## Volumes per atom in a set of crystals of space group I4/mmm that contain sulfur

Here we look at 8 crystals of space group I4/mmm that contain sulfur. Their volumes per atom were calculated with PBE in VASP and are given in the table. We list the mean atomic mass for reference. It is worked out from the formula, not from the calculations.

<table>
<tr><th>crystal</th><th>volume per atom (Å³)</th><th>mean atomic mass (u)</th></tr>
<tr><td>HfTi2S4</td><td>18.0</td><td>57</td></tr>
<tr><td>Si2S</td><td>15.4</td><td>29</td></tr>
<tr><td>Sn2SeS3</td><td>27.0</td><td>69</td></tr>
<tr><td>Si3S2</td><td>17.7</td><td>30</td></tr>
<tr><td>Y3S</td><td>26.2</td><td>75</td></tr>
<tr><td>Si4S</td><td>16.5</td><td>29</td></tr>
<tr><td>SnS3</td><td>22.2</td><td>54</td></tr>
<tr><td>MgCd2SeS2</td><td>28.1</td><td>65</td></tr>
</table>

As a rule of thumb for this table, the mean atomic mass is higher in crystals whose volume per atom is larger. The tendency does not hold everywhere. Compare MgCd2SeS2 and Y3S: the volume per atom is 28.1 Å³ for MgCd2SeS2 and 26.2 Å³ for Y3S, while the mean atomic mass is 65 u for MgCd2SeS2 and 75 u for Y3S, so the mean atomic mass of MgCd2SeS2 is lower.